## Crystals that contain molybdenum: calculated longitudinal speed of sound, mean nearest-neighbour distance, transverse speed of sound and product of resistivity and mean free path

The table lists the longitudinal speed of sound, mean nearest-neighbour distance, transverse speed of sound and product of resistivity and mean free path of 8 crystals that contain molybdenum, as calculated with r2SCAN in the unnamed plane-wave code.

| crystal | structure | longitudinal speed of sound (km/s) | mean nearest-neighbour distance (Å) | transverse speed of sound (km/s) | resistivity × mean free path (×10⁻¹⁶ Ω m²) |
|---|---|---|---|---|---|
| MoB2 | P6/mmm | 8.560 | 1.964 | 4.842 | 5.13 |
| HfVMoC2 | R3m | 6.652 | 2.127 | 3.854 | 17.15 |
| TaWMoN3 | P3m1 | 6.752 | 2.182 | 3.679 | 8.92 |
| AlCo2Mo | P4/mmm | 7.238 | 2.474 | 4.242 | 12.46 |
| TiNbRuMo | F-43m | 6.211 | 2.725 | 3.230 | 7.45 |
| TaRuWMo | F-43m | 5.495 | 2.730 | 2.893 | 10.11 |
| NbMo2 | CdI2 type | 6.180 | 2.754 | 3.176 | 7.26 |
| NbMo | P4/mmm | 5.872 | 2.775 | 2.873 | 7.35 |

Where the mean nearest-neighbour distance is larger, the transverse speed of sound is mostly lower. An exception is found in AlCo2Mo and HfVMoC2: the mean nearest-neighbour distance of AlCo2Mo is larger (2.474 Å against 2.127 Å), yet its transverse speed of sound is higher (4.242 km/s against 3.854 km/s). The largest mean nearest-neighbour distance in the table is found for NbMo (2.775 Å), the smallest for MoB2 (1.964 Å).